Calculated values of band gaps for 8 crystals of space group Cmcm that contain bismuth follow. Method: r2SCAN. Program: VASP 6.6.1. Structures had been relaxed with PBEsol before these calculations. The mean atomic mass is not calculated but follows from the formula.

| crystal | mean atomic mass (u) | band gap (eV) |
|---|---|---|
| SrBiClO2 | 72.81 | 3.8 |
| CdBiClO2 | 77.77 | 2.0 |
| ScBiSeO2 | 72.98 | 1.4 |
| BaBiClO2 | 82.75 | 3.7 |
| CaBi2 | 152.68 | 0.0 |
| SrBiIO2 | 91.10 | 3.3 |
| PbBiClO2 | 96.73 | 2.4 |
| ScBiSO2 | 63.60 | 1.9 |

Knowing the band gap says little here about the mean atomic mass.